## Calculated band gap and effective electron mass of crystals that contain lead

The following table collects calculated values of the band gap and effective electron mass for 7 crystals that contain lead. Each value was obtained with LDA+U, as implemented in SIESTA. The structures were not relaxed at the level used here. They were relaxed beforehand with PBEsol.

```
crystal,band gap (eV),electron mass (mₑ)
BaZr2PbO6 (I4mm),3.22,0.561
HfTi2Pb3O9 (Pmm2),2.40,0.307
ZrTiPb2O6 (P4/mcc),2.11,0.290
Ba2CaTi4PbO12 (I4/mmm),2.09,0.625
TiSnPb2O6 (Pmm2),1.93,0.530
Ti2SnPb3O9 (Pmm2),1.91,0.599
BaSn2PbO6 (I4mm),0.67,0.195
```

The effective electron mass ranges from 0.195 mₑ for BaSn2PbO6 to 0.625 mₑ for Ba2CaTi4PbO12. In this table, the effective electron mass and the band gap show no clear relation.